**Calculated linear thermal expansion coefficient at 300 K, mean nearest-neighbour distance and entropy at 298 K of crystals of the CsCl type**

We calculated the linear thermal expansion coefficient at 300 K, mean nearest-neighbour distance and entropy at 298 K of 11 crystals of the CsCl type with PET-OMAD-S, using UPET 0.3.1, and collect the results in the table below.

```
crystal,linear thermal expansion at 300 K (×10⁻⁶/K),mean nearest-neighbour distance (Å),entropy at 298 K (J/(K·mol of atoms))
CrW,6,2.59,28.12
ReW,7,2.70,37.74
YIr,9,2.93,39.17
ScRh,10,2.76,31.44
GaRu,11,2.59,32.54
ScNi,13,2.70,34.41
CaPd,19,3.00,42.34
LiPd,20,2.54,28.12
MgAu,21,2.82,40.51
SrHg,25,3.39,54.18
LiTl,37,2.96,41.46
```

A higher entropy at 298 K is, for most of the crystals, accompanied by a larger mean nearest-neighbour distance. This trend is not without exceptions. ReW has a higher entropy at 298 K than ScRh (37.74 J/(K·mol of atoms) against 31.44 J/(K·mol of atoms)), yet its mean nearest-neighbour distance is smaller (2.70 Å against 2.76 Å). With a mean nearest-neighbour distance of 3.39 Å, SrHg stands at the upper end of the range, while LiPd, at 2.54 Å, marks the lower end.